The Fermi velocity and density of states near the Fermi level of crystals that contain ruthenium from calculations

Below, the table shows the Fermi velocity and density of states near the Fermi level of 8 crystals that contain ruthenium, as we calculate them with BLYP in SIESTA 5.4.2. The crystal structures come from an earlier relaxation with PBEsol.

```
crystal	structure	mean Fermi velocity (×10⁵ m/s)	DOS within 0.2 eV of the Fermi level (states/eV per atom)
Ru3Ge	Cu3Au type	2.5	1.712
Co2NiRu	Cm	2.5	1.444
NiRu	R-3m	3.7	1.333
CoNiRu2	P3m1	3.1	1.200
RhRu3	R-3m	5.8	1.046
TiAlRu2	P4/mmm	4.4	0.568
Al2CuRu	P4/mmm	6.8	0.294
NbAlRu2	P4/mmm	5.3	0.204
```

If we split the table, the 3 crystals that contain aluminium reach a mean Fermi velocity of 5.5 ×10⁵ m/s, and the rest reach 3.5 ×10⁵ m/s. The Fermi velocity and the density of states near the Fermi level mostly move in opposite directions: a higher Fermi velocity usually comes with a lower density of states near the Fermi level. Compared with CoNiRu2, NiRu goes against the trend. It has a higher Fermi velocity, 3.7 ×10⁵ m/s instead of 3.1 ×10⁵ m/s, and still its density of states near the Fermi level of 1.333 states/eV per atom is higher than the 1.200 states/eV per atom of CoNiRu2.